For 6 films with (110) faces we give the density of states near the Fermi level and work function. All values were computed with PBE+D4 using VASP. The geometries used here come from relaxations with PBEsol.

| crystal | crystal structure | film | DOS within 0.2 eV of the Fermi level (states/eV per atom) | work function (eV) |
|---|---|---|---|---|
| BaInCuH6(110) | F-43m | 10.8 Å | 0.17 | 3.82 |
| Li2AlAg(110) | F-43m | 11.0 Å | 0.39 | 3.80 |
| InAgAu(110) | half-Heusler | 11.3 Å | 0.40 | 4.26 |
| LaO(110) | rock salt | 9.0 Å | 0.69 | 2.56 |
| LaInCu2(110) | Heusler | 9.6 Å | 0.71 | 3.00 |
| SrCu2N2(110) | P2/m | 12.5 Å | 0.73 | 2.89 |

The highest density of states near the Fermi level belongs to SrCu2N2(110) (0.73 states/eV per atom) and the lowest to BaInCuH6(110) (0.17 states/eV per atom). Where the density of states near the Fermi level is higher, the work function is mostly smaller. Compare InAgAu(110) with BaInCuH6(110): the density of states near the Fermi level is 0.40 states/eV per atom and 0.17 states/eV per atom respectively, so InAgAu(110) has the higher density of states near the Fermi level, yet its work function is larger (4.26 eV against 3.82 eV).